Here are 8 crystals that contain cadmium with their band gaps. The values come from PBEsol+D3(BJ) calculations run in Quantum ESPRESSO. The geometries used here were relaxed with PBEsol first. The mean atomic mass is simply taken from each formula and isn't part of the calculated results.

```
crystal	structure	band gap (eV)	mean atomic mass (u)
Cd6TeSeS4	P3m1	0.0	84
HgCdTe2	P4/mmm	0.0	142
Cd4TeSe3	Pmm2	0.3	102
Cd3SeS2	P3m1	0.7	80
MgCdTeSe	P3m1	0.8	86
ZnCd2S3	Imm2	1.2	64
Al2CdSe4	I-4	2.0	69
CaCdC2O6	R-3	3.5	27
```

As a rule, though with exceptions, the mean atomic mass is lower where the band gap is larger. Compare Cd4TeSe3 and Cd6TeSeS4: Cd4TeSe3 has a band gap of 0.3 eV and Cd6TeSeS4 one of 0.0 eV, so Cd4TeSe3 has the larger band gap. Its mean atomic mass is higher, though: 102 u for Cd4TeSe3, 84 u for Cd6TeSeS4.